## Calculated distance to the site's neighbours and change in volume per atom for point defects in crystals that contain selenium

Using the unnamed code with r2SCAN+D3(BJ), the distance to the site's neighbours and change in volume per atom were calculated for 9 point defects in crystals that contain selenium, and the results are collected in the table below.

```
crystal     crystal structure                      defect  mean distance to neighbours (Å)  change in volume (%)
WSe2                 P6_3/mmc   C-doped, cell of 24 atoms                             2.02                -0.826
TiMoSe2S2                P3m1  Cl-doped, cell of 24 atoms                             2.51                 0.193
Ga3InTeSe3               P3m1  Sb-doped, cell of 32 atoms                             2.59                 0.165
Ga8Se5S3                 P3m1  Sn-doped, cell of 48 atoms                             2.64                 1.288
AlSe                   P6_3mc  Br-doped, cell of 48 atoms                             2.65                -0.222
ZrSn3Se8                 P2/m  In-doped, cell of 36 atoms                             2.75                -1.132
SnSe2               CdI2 type  Lu-doped, cell of 27 atoms                             2.78                -0.889
Zr2Sn2SeS7               P3m1                    14.3% Br                             2.79                 0.898
MoSe2                P6_3/mmc                      25% La                             2.92                 8.971
```

For this set of crystals, the change in volume per atom does not follow the distance to the site's neighbours in any obvious way.